Listed are 11 crystals of space group Cm that contain nitrogen. For each, mean nearest-neighbour distance, maximum zone-centre phonon frequency without LO shift and longitudinal speed of sound were calculated with PET-OMAD-S, using UPET.

```
crystal       mean nearest-neighbour distance (Å)  max. phonon at Γ, no LO shift (cm⁻¹)  longitudinal speed of sound (km/s)
Sc3AlBN5                                     1.87                               1135.65                                 9.0
YSc2AlN4                                     2.15                                652.40                                 8.5
Y2Sc3AlN6                                    2.16                                690.58                                 8.3
Sc3Al2GaN6                                   1.95                                726.50                                 8.0
ScAl2InN4                                    1.95                                698.85                                 7.4
Zr2SiGe3N8                                   1.94                                881.73                                 7.4
YScIn2N4                                     2.28                                570.73                                 6.6
ScAl2In3N6                                   1.99                                683.62                                 6.5
YAl2InN4                                     1.96                                720.30                                 6.3
YGa4InN6                                     1.98                                692.82                                 6.3
Zr3Hf3SiC2N3                                 2.25                                577.45                                 6.1
```

In most cases, the larger the mean nearest-neighbour distance, the lower the maximum zone-centre phonon frequency without LO shift. Y2Sc3AlN6 and YSc2AlN4 do not follow this tendency. The mean nearest-neighbour distance of Y2Sc3AlN6 is larger (2.16 Å vs. 2.15 Å), yet its maximum zone-centre phonon frequency without LO shift is higher than that of YSc2AlN4 (690.58 cm⁻¹ vs. 652.40 cm⁻¹).